Crystals of space group P6_3/mmc: formation energy, density and volume per atom

This table holds calculated formation energy, density and volume per atom for 9 crystals of space group P6_3/mmc. The method is PET-OMat-S, and the program is UPET. Mean atomic mass is given for reference. It is determined by the formula, not computed.

| crystal | formation energy (eV/atom) | density (g/cm³) | mean atomic mass (u) | volume per atom (Å³) |
|---|---|---|---|---|
| Fe2Mo | -0.0076 | 9.46 | 69.21 | 12.155 |
| Sr3ReH7 | -0.4297 | 4.41 | 41.47 | 15.611 |
| RuSi | -0.0153 | 6.27 | 64.58 | 17.100 |
| HfCuSn | -0.2367 | 10.80 | 120.25 | 18.491 |
| YCdGe | -0.4644 | 6.74 | 91.32 | 22.485 |
| Pr2Co2I | -0.6088 | 7.00 | 105.32 | 25.000 |
| GaSe | -0.3135 | 4.74 | 74.35 | 26.039 |
| InBiSb | 0.0884 | 8.07 | 148.52 | 30.555 |
| Rb3Bi | -0.3234 | 3.58 | 116.35 | 53.958 |

The volume per atom ranges from 12.155 Å³ for Fe2Mo up to 53.958 Å³ for Rb3Bi. Crystals with a larger volume per atom mostly have a higher mean atomic mass too. HfCuSn and GaSe are one counterexample. The volume per atom of GaSe (26.039 Å³) is larger than that of HfCuSn (18.491 Å³), but the mean atomic mass of GaSe (74.35 u) is lower than that of HfCuSn (120.25 u).